## Crystals that contain phosphorus: Fermi velocity, density of states near the Fermi level and volume per atom

For 12 crystals that contain phosphorus, Fermi velocity, density of states near the Fermi level and volume per atom were calculated with r2SCAN in VASP and are tabulated below.

```json
[
  {"crystal": "NbP", "structure": "zinc blende", "mean Fermi velocity (×10⁵ m/s)": 3.10, "DOS within 0.2 eV of the Fermi level (states/eV per atom)": 1.05, "volume per atom (Å³)": 21.535},
  {"crystal": "MgCuPCl", "structure": "P4/mmm", "mean Fermi velocity (×10⁵ m/s)": 3.90, "DOS within 0.2 eV of the Fermi level (states/eV per atom)": 0.65, "volume per atom (Å³)": 17.337},
  {"crystal": "HgRuP2", "structure": "R3m", "mean Fermi velocity (×10⁵ m/s)": 3.98, "DOS within 0.2 eV of the Fermi level (states/eV per atom)": 0.74, "volume per atom (Å³)": 20.687},
  {"crystal": "MnP", "structure": "NiAs type", "mean Fermi velocity (×10⁵ m/s)": 4.39, "DOS within 0.2 eV of the Fermi level (states/eV per atom)": 0.55, "volume per atom (Å³)": 14.019},
  {"crystal": "GaSbP2", "structure": "P-4m2", "mean Fermi velocity (×10⁵ m/s)": 5.58, "DOS within 0.2 eV of the Fermi level (states/eV per atom)": 0.43, "volume per atom (Å³)": 24.769},
  {"crystal": "IrPbAsP", "structure": "P3m1", "mean Fermi velocity (×10⁵ m/s)": 6.91, "DOS within 0.2 eV of the Fermi level (states/eV per atom)": 0.39, "volume per atom (Å³)": 25.068},
  {"crystal": "RhPbAsP", "structure": "P3m1", "mean Fermi velocity (×10⁵ m/s)": 6.96, "DOS within 0.2 eV of the Fermi level (states/eV per atom)": 0.41, "volume per atom (Å³)": 24.262},
  {"crystal": "Zr2PC", "structure": "P4/mmm", "mean Fermi velocity (×10⁵ m/s)": 7.49, "DOS within 0.2 eV of the Fermi level (states/eV per atom)": 0.30, "volume per atom (Å³)": 15.886},
  {"crystal": "AlBPN", "structure": "Pmm2", "mean Fermi velocity (×10⁵ m/s)": 8.45, "DOS within 0.2 eV of the Fermi level (states/eV per atom)": 0.16, "volume per atom (Å³)": 11.133},
  {"crystal": "Rh2P", "structure": "antifluorite", "mean Fermi velocity (×10⁵ m/s)": 8.98, "DOS within 0.2 eV of the Fermi level (states/eV per atom)": 0.30, "volume per atom (Å³)": 13.970},
  {"crystal": "B2PN", "structure": "P-3m1", "mean Fermi velocity (×10⁵ m/s)": 10.21, "DOS within 0.2 eV of the Fermi level (states/eV per atom)": 0.27, "volume per atom (Å³)": 7.747},
  {"crystal": "BSbAsP", "structure": "R3m", "mean Fermi velocity (×10⁵ m/s)": 13.43, "DOS within 0.2 eV of the Fermi level (states/eV per atom)": 0.22, "volume per atom (Å³)": 18.941}
]
```

Density of states near the Fermi level and Fermi velocity tend to move in opposite directions across the table. Compared with AlBPN, B2PN has a higher density of states near the Fermi level, 0.27 states/eV per atom against 0.16 states/eV per atom, but a higher Fermi velocity, 10.21 ×10⁵ m/s against 8.45 ×10⁵ m/s.